The table below lists the calculated mean nearest-neighbour distance and density of 10 crystals of space group I-4m2, obtained with PET-OMat-S+D3(BJ) in UPET 0.3.1. The mean atomic mass is not a calculated result: it follows directly from the formula.

```
crystal    mean nearest-neighbour distance (Å)  mean atomic mass (u)  density (g/cm³)
Ti2CO2                                    1.89                 27.95              3.8
MgCd2S3                                   2.49                 57.55              4.0
LaYV2O8                                   1.84                 38.14              4.4
LaAlSe3                                   2.63                 80.56              4.6
AlGa2Sb3                                  2.66                 88.62              5.1
LiLaSb2O7                                 2.04                 45.58              5.5
Cd2HgS3                                   2.54                 86.93              5.7
ZnCd2Te3                                  2.74                112.17              5.7
Y2ScInN4                                  2.31                 49.20              6.2
ZrHfSe4                                   2.64                 97.60              6.4
```

The mean nearest-neighbour distance ranges from 1.84 Å for LaYV2O8 up to 2.74 Å for ZnCd2Te3. Next, set mean atomic mass against mean nearest-neighbour distance. On the whole, the crystals with a higher mean atomic mass are those with a larger mean nearest-neighbour distance. LaYV2O8 runs against this trend. Its mean atomic mass is higher than that of Ti2CO2 (38.14 u against 27.95 u), yet its mean nearest-neighbour distance is smaller (1.84 Å against 1.89 Å).